The mean nearest-neighbour distance and ionisation energy of films that contain oxygen

This table lists the mean nearest-neighbour distance and ionisation energy of 14 films that contain oxygen. All values were calculated with PBE+D3 in SIESTA 5.4.2.

```json
[
  {"crystal": "SnO2(100)", "crystal structure": "–", "film": "11 Å, O at the surface", "mean nearest-neighbour distance (Å)": 2.080, "ionisation energy (eV)": 7.5},
  {"crystal": "SnSiO4(010)", "crystal structure": "Cmmm", "film": "12.9 Å", "mean nearest-neighbour distance (Å)": 1.871, "ionisation energy (eV)": 7.3},
  {"crystal": "CdO(110)", "crystal structure": "zinc blende", "film": "7.3 Å", "mean nearest-neighbour distance (Å)": 2.163, "ionisation energy (eV)": 5.6},
  {"crystal": "MgO(001)", "crystal structure": "rock salt", "film": "12.6 Å", "mean nearest-neighbour distance (Å)": 2.114, "ionisation energy (eV)": 5.1},
  {"crystal": "MgPbO2(100)", "crystal structure": "P4/nmm", "film": "8.0 Å", "mean nearest-neighbour distance (Å)": 2.096, "ionisation energy (eV)": 4.3},
  {"crystal": "La2O3(0001)", "crystal structure": "P-3m1", "film": "18.1 Å", "mean nearest-neighbour distance (Å)": 2.438, "ionisation energy (eV)": 5.5},
  {"crystal": "ZnO(10-10)", "crystal structure": "wurtzite", "film": "8.4 Å", "mean nearest-neighbour distance (Å)": 1.933, "ionisation energy (eV)": 5.9},
  {"crystal": "CdSO4(100)", "crystal structure": "Pmn2_1", "film": "13.2 Å", "mean nearest-neighbour distance (Å)": 1.637, "ionisation energy (eV)": 7.4},
  {"crystal": "In2O3(0001)", "crystal structure": "R-3c", "film": "9.7 Å", "mean nearest-neighbour distance (Å)": 2.119, "ionisation energy (eV)": 6.7},
  {"crystal": "LaSbO4(001)", "crystal structure": "Pbcn", "film": "7.7 Å", "mean nearest-neighbour distance (Å)": 2.056, "ionisation energy (eV)": 6.2},
  {"crystal": "ZnSnO3(10-11)", "crystal structure": "R-3", "film": "8.9 Å", "mean nearest-neighbour distance (Å)": 2.018, "ionisation energy (eV)": 6.5},
  {"crystal": "GeO2(0001)", "crystal structure": "P3_221", "film": "7.6 Å", "mean nearest-neighbour distance (Å)": 1.794, "ionisation energy (eV)": 8.1},
  {"crystal": "SiO2(0001)", "crystal structure": "P3_121", "film": "9.1 Å", "mean nearest-neighbour distance (Å)": 1.612, "ionisation energy (eV)": 8.4},
  {"crystal": "SiGeO4(100)", "crystal structure": "Cmmm", "film": "12.3 Å", "mean nearest-neighbour distance (Å)": 1.792, "ionisation energy (eV)": 7.9}
]
```

In this set, SiO2(0001) has the highest ionisation energy: 8.4 eV. MgPbO2(100) lies at the other end, with 4.3 eV. A rough rule holds in this set. A larger mean nearest-neighbour distance tends to come with a lower ionisation energy. Treat it as a tendency only. Not every pair follows the trend. For SnO2(100) the mean nearest-neighbour distance is 2.080 Å and the ionisation energy is 7.5 eV. For ZnO(10-10) they are 1.933 Å and 5.9 eV. So SnO2(100) has the larger mean nearest-neighbour distance, but its ionisation energy is higher. Take SnO2(100) and MgPbO2(100). By mean nearest-neighbour distance they are almost twins, at 2.080 Å and 2.096 Å. By ionisation energy they differ clearly, at 7.5 eV and 4.3 eV.